The table below lists the effective electron mass, band gap and effective hole mass of 10 crystals of three elements, calculated with r2SCAN+rVV10 in VASP. Before these calculations, all structures were relaxed with rev-vdW-DF2. The mean atomic mass requires no calculation, since it is determined by the formula alone.

| crystal | structure | mean atomic mass (u) | electron mass (mₑ) | band gap (eV) | hole mass (mₑ) |
|---|---|---|---|---|---|
| GeSnS4 | P-3m1 | 53.3 | 0.40 | 0.829 | 0.87 |
| Zn2GeO3 | P3m1 | 41.9 | 0.29 | 0.917 | 1.86 |
| Mg3GeO4 | Cm | 26.2 | 0.48 | 2.463 | 2.24 |
| Cu2ICl | Amm2 | 72.4 | 0.25 | 0.373 | 0.40 |
| CrClO | Pmmn | 34.5 | 1.51 | 1.411 | 1.08 |
| Ca2Bi2Se5 | P-3m1 | 99.2 | 0.24 | 1.102 | 0.40 |
| Sn3Se5S | P3m1 | 87.0 | 0.31 | 0.771 | 0.67 |
| Cr3WO12 | Pm | 33.2 | 1.75 | 1.248 | 2.13 |
| Ge8Se7S | Pm | 72.9 | 0.24 | 0.909 | 0.41 |
| Pb4Se3S | Pmm2 | 137.2 | 0.16 | 1.056 | 0.20 |

- For most pairs of crystals, the one with the larger effective electron mass has the lower mean atomic mass.
- Sn3Se5S and Cu2ICl run against this tendency. Sn3Se5S has the larger effective electron mass of the two (0.31 mₑ and 0.25 mₑ), while its mean atomic mass is higher (87.0 u and 72.4 u).
- With 1.75 mₑ, the effective electron mass of Cr3WO12 is the largest in the table. That of Pb4Se3S, 0.16 mₑ, is the smallest.
- Splitting the table by whether the crystals contain oxygen gives a mean effective electron mass of 1.01 mₑ for those 4 and 0.27 mₑ for the rest.